Computed values of volume per atom and formation energy across crystals that contain silicon

Listed below are 11 crystals that contain silicon together with their volume per atom and formation energy. Each value is the result of a SevenNet-0 calculation performed in SevenNet.

```
crystal    structure  volume per atom (Å³)  formation energy (eV/atom)
HfTiSi2O8      I-4m2                 10.52                       -3.00
SiGe3O8         Imm2                  9.30                       -1.88
ZrSi2N4        I-42d                 10.81                       -1.12
ZrCo2Si2      I4/mmm                 13.59                       -0.83
VNiMo2Si2       Pmma                 13.55                       -0.44
CoNiSi4        Fd-3m                 13.11                       -0.44
CoNi3Si8        Cmmm                 13.24                       -0.41
Ge2SiN4           Cc                 10.92                       -0.38
FeSiGe          Ima2                 13.41                       -0.22
SiGe              Cm                 21.85                       -0.01
ZnSiBi2        I-42d                 31.50                        0.31
```

As a rule, the crystals whose formation energy is higher are also those whose volume per atom is larger. The tendency is not without exceptions. One departure from the trend concerns Ge2SiN4 and ZrCo2Si2. With a formation energy of -0.38 eV/atom, Ge2SiN4 lies above ZrCo2Si2 at -0.83 eV/atom, but its volume per atom, 10.92 Å³, is smaller than that of ZrCo2Si2, 13.59 Å³.